# Formation energy and mean nearest-neighbour distance across crystals that contain phosphorus

For 11 crystals that contain phosphorus, the formation energy and mean nearest-neighbour distance given here were computed with PBE, using CP2K 2026.2. The column of mean atomic masses is derived from the formulas and is independent of the calculations.

<table>
<tr><th>crystal</th><th>formation energy (eV/atom)</th><th>mean atomic mass (u)</th><th>mean nearest-neighbour distance (Å)</th></tr>
<tr><td>Hf2PC (P-3m1)</td><td>-1.01</td><td>100.0</td><td>2.403</td></tr>
<tr><td>NbP2 (C2/m)</td><td>-0.74</td><td>51.6</td><td>2.470</td></tr>
<tr><td>Al5GaP5N (Cm)</td><td>-0.61</td><td>31.1</td><td>2.235</td></tr>
<tr><td>Ta2Nb2WP5 (R-3m)</td><td>-0.39</td><td>88.6</td><td>2.483</td></tr>
<tr><td>GaIn3AsP3 (Pmm2)</td><td>-0.29</td><td>72.8</td><td>2.515</td></tr>
<tr><td>Ga2In4As5P (C2)</td><td>-0.27</td><td>83.7</td><td>2.570</td></tr>
<tr><td>AlBP2 (P3m1)</td><td>-0.24</td><td>24.9</td><td>2.095</td></tr>
<tr><td>ZnSnP2 (I-42d)</td><td>-0.21</td><td>61.5</td><td>2.446</td></tr>
<tr><td>Zn2Sn2AsP3 (C2)</td><td>-0.20</td><td>67.0</td><td>2.455</td></tr>
<tr><td>In4Sb2AsP (P222_1)</td><td>-0.16</td><td>101.1</td><td>2.713</td></tr>
<tr><td>BSbP2 (P3m1)</td><td>0.24</td><td>48.6</td><td>2.171</td></tr>
</table>

As a rule, though with exceptions, a crystal whose mean nearest-neighbour distance is larger also has a higher mean atomic mass. Not every pair follows it, however. For NbP2 the mean nearest-neighbour distance is 2.470 Å and for Hf2PC it is 2.403 Å, so NbP2 has the larger mean nearest-neighbour distance, but its mean atomic mass of 51.6 u is lower than the 100.0 u found for Hf2PC. The crystals NbP2 and Ta2Nb2WP5 have nearly the same mean nearest-neighbour distance, 2.470 Å and 2.483 Å, but their mean atomic mass differs clearly, at 51.6 u and 88.6 u. No crystal here exceeds In4Sb2AsP in mean nearest-neighbour distance, and none falls below AlBP2, whose value of 2.095 Å compares with 2.713 Å for In4Sb2AsP.